**Crystals of three elements compared by Debye temperature, bulk modulus and Poisson's ratio**

The 7 crystals of three elements in the table below are compared by their Debye temperature, bulk modulus and Poisson's ratio. Every entry is a calculated value, obtained with PBE as implemented in the unnamed code.

| crystal | structure | elastic Debye temperature (K) | bulk modulus (GPa) | Poisson's ratio |
|---|---|---|---|---|
| Al4Co3Ru | Im-3m | 619.9 | 185.63 | 0.229 |
| Mg2SnO4 | Pbam | 587.9 | 130.66 | 0.254 |
| Mg2SnSe3 | P-3m1 | 297.7 | 56.17 | 0.263 |
| Y2Si2O7 | P2_1/m | 540.2 | 105.28 | 0.264 |
| Ca2SnO4 | Pbam | 511.2 | 116.79 | 0.273 |
| MgSnO3 | R-3 | 537.0 | 140.38 | 0.278 |
| Lu2Ga8Cu | P4/mmm | 258.8 | 70.10 | 0.292 |

The spread in Poisson's ratio is bounded by Al4Co3Ru, at 0.229, and Lu2Ga8Cu, at 0.292. Broadly speaking, Debye temperature and Poisson's ratio move in opposite directions in this table. The trend fails for MgSnO3 against Mg2SnSe3: MgSnO3 leads in Debye temperature (537.0 K against 297.7 K), but its Poisson's ratio is higher (0.278 against 0.263).